**Computed mean nearest-neighbour distance and density of crystals that contain copper**

For 13 crystals that contain copper, the table reports the mean nearest-neighbour distance and density. These are calculated values: UPET was used with PET-MAD-S 1.6 throughout. Please keep in mind that the mean atomic mass follows from the formula alone and did not come out of the calculations.

| crystal | structure | mean nearest-neighbour distance (Å) | density (g/cm³) | mean atomic mass (u) |
|---|---|---|---|---|
| Ba2CuSe3 | P-6 | 2.60 | 4.048 | 96 |
| AlCuMo2S8 | P2 | 2.31 | 4.074 | 45 |
| Cu2Se | Pn-3m | 2.24 | 4.921 | 69 |
| SrCuAs | P6_3/mmc | 2.72 | 5.618 | 75 |
| TiCdCu2Te4 | I-42m | 2.62 | 5.720 | 100 |
| Al2NiCu | Imm2 | 2.49 | 5.745 | 44 |
| ScIn2Cu3O6 | C2/m | 1.91 | 5.816 | 47 |
| NbCu2BrN2 | P-6m2 | 2.14 | 6.971 | 55 |
| Al3CuIr | P3m1 | 2.48 | 7.355 | 67 |
| AlCu2Ag | R-3m | 2.53 | 8.024 | 65 |
| CoCuSn2 | P-6m2 | 2.57 | 8.483 | 90 |
| CuAg2Sn | P-6m2 | 2.77 | 9.095 | 99 |
| CuAu2Bi | Heusler | 2.94 | 14.092 | 167 |

- There is a tendency, with some exceptions, for the mean atomic mass to be higher in crystals where the mean nearest-neighbour distance is larger.
- Not every pair follows the trend. Al2NiCu, whose mean nearest-neighbour distance is larger than that of Cu2Se (2.49 Å versus 2.24 Å), has a mean atomic mass of 44 u, which is lower than the 69 u found for Cu2Se.
- CuAu2Bi has the largest mean nearest-neighbour distance in this set, 2.94 Å, while ScIn2Cu3O6 has the smallest, 1.91 Å.